### Table of interlayer binding energy and band gap: sheets that contain sulfur

For 16 sheets that contain sulfur we have calculated the interlayer binding energy and band gap with PBE+D3(BJ), and the runs were done in Quantum ESPRESSO 7.5. The results are tabulated below.

| crystal | form | binding energy of the two layers (J/m²) | band gap (eV) |
|---|---|---|---|
| Ga2SeS | parallel, S over Ga | 0.296 | 1.76 |
| In2SeS | turned 180°, S over In | 0.292 | 1.20 |
| InS | turned 180°, S over S | 0.180 | 1.52 |
| BiSbS3 | parallel, S over Bi | 0.313 | 0.69 |
| Sb2TeSeS | turned 180°, Te over Sb | 0.388 | 0.34 |
| SnS2 | parallel, S over Sn | 0.284 | 1.34 |
| Bi2S3 | parallel, S over a deeper S | 0.344 | 0.75 |
| GeSeS | turned 180°, S over Ge | 0.359 | 0.00 |
| BeSiCS | parallel, S over Be | 0.487 | 0.17 |
| BiSbTe2S | parallel, Te over Te | 0.247 | 0.65 |
| GaInSeS | turned 180°, Se over a hollow | 0.296 | 1.10 |
| Al2SeS | parallel, Se over S | 0.192 | 1.78 |
| B2TeS2 | parallel, S over a deeper S | 0.423 | 0.00 |
| SnSeS | parallel, Se over Se | 0.335 | 0.80 |
| GaInS2 | turned 180°, S over a hollow | 0.289 | 1.43 |
| Bi2Se2S | parallel, Se over Bi | 0.339 | 0.64 |

Of the crystals listed, BeSiCS has the highest interlayer binding energy, at 0.487 J/m², whilst InS has the lowest, at 0.180 J/m². Taken across the table, the crystals with the larger band gap mostly show the lower interlayer binding energy.

Compare Ga2SeS and BiSbTe2S. Although Ga2SeS has the larger band gap (1.76 eV, with 0.65 eV for BiSbTe2S), its interlayer binding energy is higher, at 0.296 J/m² against 0.247 J/m². Taking only the 4 crystals that contain indium gives a mean interlayer binding energy of 0.264 J/m². The rest of the table gives 0.334 J/m².